## Computed lattice parameters a for crystals with the spinel structure

The values in this table come from optB88-vdW calculations in SIESTA 5.4.2 and cover the lattice parameters a of 6 crystals with the spinel structure. The formula alone fixes the mean atomic mass, so this column is not a calculated result.

| crystal | a (Å) | mean atomic mass (u) |
|---|---|---|
| Ti2FeS4 | 10.06 | 40 |
| Na2WO4 | 9.16 | 42 |
| Mg2SnO4 | 8.71 | 33 |
| Li2WO4 | 8.52 | 37 |
| Mg2TiO4 | 8.46 | 23 |
| Mg2SiO4 | 8.15 | 20 |

The largest lattice parameter a belongs to Ti2FeS4 (10.06 Å), the smallest to Mg2SiO4 (8.15 Å). A higher mean atomic mass tends to go with a larger lattice parameter a in this table. Counter to this tendency, the lattice parameter a of Na2WO4 (9.16 Å) is smaller than that of Ti2FeS4 (10.06 Å), even though the mean atomic mass of Na2WO4 is higher (42 u vs 40 u). For the 3 crystals that contain magnesium, the mean lattice parameter a comes to 8.44 Å. The remaining crystals average 9.25 Å.